Table of band gap, effective electron mass and density for crystals that contain oxygen

The table lists 9 crystals that contain oxygen together with their band gap, effective electron mass and density, calculated with PBE in VASP.

| crystal | structure | band gap (eV) | electron mass (mₑ) | density (g/cm³) |
|---|---|---|---|---|
| Zr2HfSiO8 | I-42m | 4.02 | 1.5 | 6.59 |
| MgHfO3 | C2/m | 3.79 | 0.4 | 6.37 |
| Al3InO6 | Pc | 3.30 | 0.3 | 5.12 |
| Zn2AlGa2InO8 | Cm | 1.47 | 0.2 | 5.65 |
| CsRbNa4B2O6 | Pmm2 | 3.05 | 0.4 | 3.46 |
| Ge3SnO8 | P3m1 | 1.92 | 0.3 | 2.78 |
| LaYNb2O8 | P2 | 3.38 | 1.9 | 5.66 |
| KCa4AsO3 | P-6m2 | 1.27 | 0.4 | 2.43 |
| La5AlO9 | P3m1 | 2.33 | 0.9 | 6.19 |

Of all crystals listed, Zr2HfSiO8 has the largest band gap (4.02 eV) and KCa4AsO3 the smallest (1.27 eV). The density and the band gap tend to rise together across the table. An exception is Zn2AlGa2InO8 compared with CsRbNa4B2O6. Although Zn2AlGa2InO8 has the higher density, 5.65 g/cm³ against 3.46 g/cm³, its band gap of 1.47 eV is smaller than the 3.05 eV of CsRbNa4B2O6. Although the density of Zn2AlGa2InO8 (5.65 g/cm³) is close to that of LaYNb2O8 (5.66 g/cm³), their band gap differs markedly: 1.47 eV against 3.38 eV. The band gaps obtained with PBE are, as a rule, underestimated relative to measurement.